### Computed values of work function and maximum atomic spin moment, films with (10-10) faces

Listed below are the work function and maximum atomic spin moment of 9 films with (10-10) faces, as calculated with PBEsol in the unnamed code.

```
crystal            crystal structure                     film  work function (eV)  max. spin moment of an atom (μB)
FeRu4(10-10)                       –  12 Å, Fe at the surface               4.885                              2.50
Al2Co3Cu3(10-10)                R-3m                    4.7 Å               4.774                              1.40
FePd(10-10)                     R-3m                    6.2 Å               4.684                              3.02
EuIn2Bi2(10-10)                P-3m1                   13.9 Å               4.021                              6.85
MnFe2(10-10)                   P-3m1                   13.6 Å               4.157                              3.03
Co2Rh(10-10)                   P-3m1                    4.5 Å               5.037                              1.87
ZrMn2(10-10)                P6_3/mmc                    4.2 Å               3.558                              3.14
Cr2CuAg3O4(10-10)                  –  10 Å, Cu at the surface               4.423                              2.36
Cr2GaC(10-10)               P6_3/mmc                    4.9 Å               4.501                              0.73
```

The maximum atomic spin moment is largest for EuIn2Bi2(10-10) (6.85 μB) and smallest for Cr2GaC(10-10) (0.73 μB). On the whole, a larger work function tends to come with a smaller maximum atomic spin moment. FeRu4(10-10) and Cr2GaC(10-10) go against this tendency. With a work function of 4.885 eV, FeRu4(10-10) is above Cr2GaC(10-10) (4.501 eV), while the maximum atomic spin moment of FeRu4(10-10), 2.50 μB, is larger than that of Cr2GaC(10-10), 0.73 μB.